## Ionisation energy, electron affinity and band gap of films that contain arsenic

This section reports calculated values of the ionisation energy, electron affinity and band gap for 8 films that contain arsenic. All calculations were carried out in VASP at the PBE+D3(BJ) level. The underlying structures are those obtained from an earlier relaxation with PBEsol.

```
crystal           crystal structure   film  ionisation energy (eV)  electron affinity (eV)  band gap (eV)
BaZnAsF(100)                 P4/nmm  8.4 Å                    3.58                     2.6            1.0
InAs(110)               zinc blende  4.3 Å                    5.05                     3.5            1.5
GaAs(110)               zinc blende  4.0 Å                    5.18                     3.7            1.5
Hg2AsI(11-20)                   R3m  9.0 Å                    5.19                     3.8            1.4
Ga2In3SbAs4(100)               Imm2  4.2 Å                    4.88                     3.9            1.0
Ga2SbAs(11-20)                  R3m  8.3 Å                    4.69                     3.9            0.8
AlGa2SbAs2(010)                Imm2  8.3 Å                    4.76                     4.0            0.8
BeGeAs2(11-20)                  R3m  3.8 Å                    5.30                     4.4            0.9
```

Among the entries, BeGeAs2(11-20) has the largest electron affinity, at 4.4 eV, and BaZnAsF(100) has the smallest electron affinity, at 2.6 eV. The band gap and the electron affinity show a broad tendency to run in opposite directions. Crystals with a larger band gap mostly have a smaller electron affinity. The trend does not hold for all pairs. The band gap of GaAs(110) is larger than that of BaZnAsF(100) (1.5 eV against 1.0 eV), but its electron affinity is larger (3.7 eV against 2.6 eV).